# Elastic constant C12 and volume per atom computed for crystals of space group P-3m1

Calculations with r2SCAN+rVV10 in VASP 6.6.1 gave the elastic constant C12 and volume per atom of the 12 crystals of space group P-3m1 listed here.

```
crystal  C12 (GPa)  volume per atom (Å³)
Hf2Se3S      26.44                  24.5
GeH          27.63                  17.0
HfSnSe4      28.97                  25.9
HfTiS4       31.31                  20.8
SiH          32.40                  16.0
HfSnS4       33.62                  22.6
CaH2O2       37.57                  10.5
MgH2O2       51.85                   7.7
MoSeS        54.35                  19.4
MnH2O2       60.93                   8.6
CdH2O2       61.02                   9.7
NiH2O2       80.66                   7.4
```

Of the crystals listed, NiH2O2 had the highest elastic constant C12, 80.66 GPa, and Hf2Se3S had the lowest elastic constant C12, 26.44 GPa. A larger volume per atom mostly went together with a lower elastic constant C12. The tendency did not hold for HfSnS4 and GeH. With a larger volume per atom (22.6 Å³ against 17.0 Å³), HfSnS4 nevertheless had the higher elastic constant C12 of the two (33.62 GPa against 27.63 GPa). The 5 crystals that contain oxygen had a mean elastic constant C12 of 58.41 GPa, the others a mean of 33.53 GPa.